Below are 12 crystals with the zinc-blende structure with their maximum zone-centre phonon frequency without LO shift, mean nearest-neighbour distance and formation energy. Each value was calculated in GPAW with PBE.

| crystal | max. phonon at Γ, no LO shift (cm⁻¹) | mean nearest-neighbour distance (Å) | formation energy (eV/atom) |
|---|---|---|---|
| SiC | 775 | 1.899 | -0.2443 |
| PtGe | 221 | 2.437 | -0.1864 |
| NbC | 579 | 2.091 | -0.0566 |
| AgI | 91 | 2.877 | -0.3690 |
| InSb | 166 | 2.862 | -0.1334 |
| GaP | 353 | 2.401 | -0.4142 |
| BeS | 559 | 2.116 | -1.0739 |
| InBi | 134 | 2.957 | -0.0077 |
| AgSe | 148 | 2.581 | 0.0808 |
| GePb | 169 | 2.782 | 0.2294 |
| HgS | 157 | 2.601 | -0.1890 |
| MgS | 325 | 2.465 | -1.4362 |

Crystals with a higher maximum zone-centre phonon frequency without LO shift mostly have a smaller mean nearest-neighbour distance. There are exceptions. InSb is an exception. Its maximum zone-centre phonon frequency without LO shift is higher than that of AgSe (166 cm⁻¹ against 148 cm⁻¹). Yet its mean nearest-neighbour distance is larger: 2.862 Å against 2.581 Å.